Below are 15 crystals of three elements. Their density of states near the Fermi level and mean nearest-neighbour distance were calculated with PBE+rVV10L. The program was VASP. The mean atomic mass was not calculated. It is taken from the formula.

| crystal | structure | DOS within 0.2 eV of the Fermi level (states/eV per atom) | mean atomic mass (u) | mean nearest-neighbour distance (Å) |
|---|---|---|---|---|
| HfRu2N3 | P-3m1 | 0.640 | 70.44 | 2.1580 |
| Hf2CrN3 | P-3m1 | 0.321 | 75.17 | 2.1771 |
| Zr2SiGe | Pmn2_1 | 0.241 | 70.79 | 2.6570 |
| HfMo2N3 | P-3m1 | 0.497 | 68.74 | 2.1829 |
| Ta2Ni3Ru3 | Pmmm | 0.906 | 105.15 | 2.6373 |
| In2AuSb3 | Imm2 | 0.453 | 131.98 | 2.7395 |
| Nb2Te3Se | P3m1 | 1.056 | 107.93 | 2.7409 |
| Pd4SiGe3 | I4mm | 0.255 | 83.96 | 2.5561 |
| TiTeO | P3m1 | 0.654 | 63.82 | 2.2801 |
| SrZn2Sb2 | P-3m1 | 0.043 | 92.38 | 2.8446 |
| Zr2TiN3 | P-3m1 | 0.354 | 45.39 | 2.2237 |
| Zr4C3N | R-3m | 0.169 | 51.87 | 2.3140 |
| NiCu6Pt | P4/mmm | 0.495 | 79.38 | 2.5407 |
| TaVN2 | Pmm2 | 0.093 | 64.98 | 2.1429 |
| Mn2FePt | P4/mmm | 0.885 | 90.20 | 2.5285 |

The largest mean nearest-neighbour distance in the table belongs to SrZn2Sb2, at 2.8446 Å. The smallest belongs to TaVN2, at 2.1429 Å. As a rule, a larger mean nearest-neighbour distance goes with a higher mean atomic mass in this table. The tendency does not hold for Zr2SiGe and Mn2FePt. The mean nearest-neighbour distance of Zr2SiGe is 2.6570 Å, that of Mn2FePt is 2.5285 Å. The mean atomic mass of Zr2SiGe is 70.79 u, that of Mn2FePt is 90.20 u, so it is lower for Zr2SiGe.